**Crystals of space group Amm2 that contain oxygen: maximum zone-centre phonon frequency without LO shift and band gap**

Using VASP 6.6.1 with PBEsol, we calculated the maximum zone-centre phonon frequency without LO shift and band gap of 6 crystals of space group Amm2 that contain oxygen. The table summarises these values.

```
crystal	max. phonon at Γ, no LO shift (cm⁻¹)	band gap (eV)
RuWO5	907.7	0.000
ScPb2BiO6	637.6	0.000
Ta3VO10	1015.1	1.909
HfTiSn2O6	730.2	1.922
Hf3SnO8	693.2	2.973
BaZr2SnO6	716.7	3.055
```

In this table, the band gap and the maximum zone-centre phonon frequency without LO shift show no clear relation to each other. The band gap of Ta3VO10 (1.909 eV) is close to that of HfTiSn2O6 (1.922 eV). Their maximum zone-centre phonon frequency without LO shift, however, is quite different, 1015.1 cm⁻¹ for Ta3VO10 and 730.2 cm⁻¹ for HfTiSn2O6. For the 3 crystals that contain tin, the mean band gap comes to 2.650 eV. The remaining crystals average 0.636 eV.